**The mean nearest-neighbour distance and shear modulus of crystals that contain oxygen**

This section records the mean nearest-neighbour distance and shear modulus calculated for 9 crystals that contain oxygen. All values came from MACE-MPA-0+D3(BJ) calculations carried out in MACE 0.3.16.

| crystal | mean nearest-neighbour distance (Å) | shear modulus (GPa) |
|---|---|---|
| YSc3B4O12 (R32) | 1.53 | 40.45 |
| ScNbSiGeO8 (I-4m2) | 1.76 | 78.46 |
| HfTiGe2O8 (I-4) | 1.84 | 81.37 |
| ZrHfGe2O8 (I-4) | 1.85 | 94.47 |
| SiSn2PbO8 (C2) | 1.91 | 28.26 |
| LuAl2GaO6 (R3) | 1.92 | 95.38 |
| MgZnO2 (Pmn2_1) | 1.97 | 42.87 |
| MgZn5O6 (R3) | 1.98 | 39.75 |
| LaTi2AgO6 (P4/mmm) | 2.09 | 85.04 |

Within this table, the shear modulus showed no consistent dependence on the mean nearest-neighbour distance. With almost the same mean nearest-neighbour distance (1.91 Å against 1.92 Å), SiSn2PbO8 and LuAl2GaO6 still differed markedly in shear modulus (28.26 GPa against 95.38 GPa).